The table lists the lattice parameter b, lattice parameter c and minimum direct gap of 7 crystals of space group Amm2 that contain carbon, calculated with PBEsol in Quantum ESPRESSO.

| crystal | b (Å) | c (Å) | minimum direct gap (eV) |
|---|---|---|---|
| Li4PC2N3 | 5.63 | 8.9646 | 2.11 |
| TiSi3C4 | 6.31 | 8.9020 | 1.61 |
| HfSi3C4 | 6.47 | 9.0735 | 1.58 |
| ZrSi3C4 | 6.50 | 9.0706 | 1.53 |
| SnH5CN2Cl3 | 8.29 | 7.6895 | 1.50 |
| SnH5CBr3N2 | 8.35 | 8.1930 | 0.80 |
| SnH5CI3N2 | 8.71 | 8.8317 | 0.47 |

In this table, minimum direct gap and lattice parameter b give opposite orderings of the crystals, with no exceptions. A mean minimum direct gap of 0.92 eV is found for the 3 crystals that contain tin. The other crystals average 1.71 eV.